Here I report calculated change in volume per atom, substitution energy and distance to the site's neighbours for 11 titanium-doped crystals that contain nitrogen. All values come from PBE calculations carried out in the unnamed code.

<table>
<tr><th>crystal</th><th>crystal structure</th><th>defect</th><th>change in volume (%)</th><th>substitution energy (eV)</th><th>mean distance to neighbours (Å)</th></tr>
<tr><td>NbCrN</td><td>P4/nmm</td><td>Ti-doped, cell of 24 atoms</td><td>1.349</td><td>−0.478</td><td>2.13</td></tr>
<tr><td>ScAlN2</td><td>P-3m1</td><td>Ti-doped, cell of 48 atoms</td><td>−0.946</td><td>0.071</td><td>2.13</td></tr>
<tr><td>Ta3CN2</td><td>Amm2</td><td>Ti-doped, cell of 36 atoms</td><td>−0.408</td><td>−0.075</td><td>2.18</td></tr>
<tr><td>YAlInN3</td><td>P3m1</td><td>Ti-doped, cell of 54 atoms</td><td>0.300</td><td>−0.606</td><td>2.21</td></tr>
<tr><td>Ta2Nb3N5</td><td>P-6m2</td><td>Ti-doped, cell of 40 atoms</td><td>−0.523</td><td>−0.513</td><td>2.22</td></tr>
<tr><td>YSc2In2N5</td><td>R3m</td><td>Ti-doped, cell of 40 atoms</td><td>−1.864</td><td>0.684</td><td>2.24</td></tr>
<tr><td>Nb5C2N3</td><td>Cm</td><td>Ti-doped, cell of 30 atoms</td><td>−0.523</td><td>0.001</td><td>2.24</td></tr>
<tr><td>TaMoCN</td><td>P3m1</td><td>Ti-doped, cell of 32 atoms</td><td>−0.553</td><td>−0.423</td><td>2.24</td></tr>
<tr><td>Hf5NbCN5</td><td>P3m1</td><td>Ti-doped, cell of 36 atoms</td><td>−0.839</td><td>0.218</td><td>2.25</td></tr>
<tr><td>YInN2</td><td>Imm2</td><td>Ti-doped, cell of 32 atoms</td><td>−1.288</td><td>0.827</td><td>2.26</td></tr>
<tr><td>ZrHfCN</td><td>R3m</td><td>Ti-doped, cell of 28 atoms</td><td>−1.146</td><td>0.431</td><td>2.26</td></tr>
</table>

Crystals with a higher substitution energy tend to have a smaller change in volume per atom. An exception: Ti-doped Ta3CN2 has a higher substitution energy than Ti-doped Ta2Nb3N5 (−0.075 eV against −0.513 eV), yet its change in volume per atom of −0.408 % is larger than the −0.523 % of Ti-doped Ta2Nb3N5. The mean substitution energy is −0.337 eV for the 3 crystals that contain tantalum and 0.144 eV for those that do not. I find the highest substitution energy for Ti-doped YInN2 and the lowest for Ti-doped YAlInN3, at 0.827 eV and −0.606 eV respectively. Here the defects carry no charge, and atoms removed or added are exchanged with the pure elements.